**Table of elastic constant C33 and Poisson's ratio for crystals of space group I-4**

This report covers 11 crystals of space group I-4. Their elastic constant C33 and Poisson's ratio were obtained from SevenNet-l3i5 calculations carried out with SevenNet.

```
crystal	C33 (GPa)	Poisson's ratio
MgCdPb2Sb4	39	0.40
MgBePb2As4	73	0.39
MgCdPb2As4	65	0.38
Sc2CdO4	93	0.38
MgHg4Te4Se	45	0.35
Sc2CdTe4	28	0.33
MgBeSi2As4	87	0.33
ZrHfSiGeO8	308	0.33
SrCaWMoO8	96	0.32
ZnIn2S4	49	0.28
ZnGaInTe4	38	0.27
```

The Poisson's ratio does not follow the elastic constant C33 in any clear way across these crystals. The Poisson's ratio spans the range from 0.27 for ZnGaInTe4 to 0.40 for MgCdPb2Sb4. If we split the table into the 3 crystals that contain lead and the rest, the mean Poisson's ratio comes out at 0.39 and 0.32 respectively.

Bear in mind that these calculations say nothing about whether every crystal here can be made, and some are known only on paper.